Table of band gap and maximum zone-centre phonon frequency without LO shift for crystals of space group P-3m1 that contain oxygen

The table lists the band gap and maximum zone-centre phonon frequency without LO shift of 10 crystals of space group P-3m1 that contain oxygen, calculated with PBE in Quantum ESPRESSO 7.5.

| crystal | band gap (eV) | max. phonon at Γ, no LO shift (cm⁻¹) |
|---|---|---|
| Y2SeO2 | 2.155 | 444.85 |
| In2O3 | 0.561 | 485.74 |
| CsAg3O2 | 1.372 | 495.66 |
| KAu3O2 | 1.678 | 517.11 |
| NaAu3O2 | 1.328 | 518.86 |
| Li2Mg2Pb2O5 | 0.318 | 584.06 |
| CsCu3O2 | 1.455 | 598.47 |
| AlGaIn2O4 | 0.000 | 626.44 |
| ScAlCu2O4 | 1.771 | 734.46 |
| HfAl2CdO6 | 1.829 | 919.71 |

Sorting by band gap gives no recognisable order in maximum zone-centre phonon frequency without LO shift. Of all entries, Y2SeO2 has the largest band gap, at 2.155 eV, and AlGaIn2O4 the smallest, at 0.000 eV.